Below are the ionisation energy, band gap and electron affinity of 11 films that contain zinc. They were calculated, not measured. The method was r2SCAN, and the program was GPAW.

```
crystal            crystal structure    film  ionisation energy (eV)  band gap (eV)  electron affinity (eV)
ZnCdO2(11-20)                    R3m   5.1 Å                    5.73           1.31                    4.42
ZnHgTeSe(11-20)                 P3m1   8.6 Å                    5.69           1.47                    4.23
ZnCd2Te2Se(010)                 Imm2   8.8 Å                    5.48           1.55                    3.93
ZnSn2O3(100)                    C2/m   4.4 Å                    4.75           0.95                    3.80
ZnBeCdSe3(11-20)                P3m1   5.9 Å                    6.05           2.47                    3.59
Zn3SeS2(010)                    Imm2  17.3 Å                    6.02           2.45                    3.57
Zn2CdS3(110)                  Cmc2_1   5.8 Å                    6.26           2.77                    3.49
ZnCd2TeSe2(11-20)               P3m1   4.4 Å                    5.86           2.39                    3.47
MgZn2Se3(11-20)                 P3m1   8.1 Å                    6.13           2.70                    3.43
ZnS(001)                    P4_2/mnm  11.4 Å                    6.31           2.98                    3.32
ZnCdTe2(11-20)                  P3m1   4.4 Å                    5.86           2.87                    2.98
```

ZnCdO2(11-20) has the largest electron affinity of the table, 4.42 eV. ZnCdTe2(11-20) has the smallest, 2.98 eV. The table shows a tendency. A larger band gap usually comes with a smaller electron affinity. Compare ZnHgTeSe(11-20) with ZnSn2O3(100). ZnHgTeSe(11-20) has the larger band gap of the two, 1.47 eV against 0.95 eV. Its electron affinity is still larger, 4.23 eV against 3.80 eV. This pair is an exception.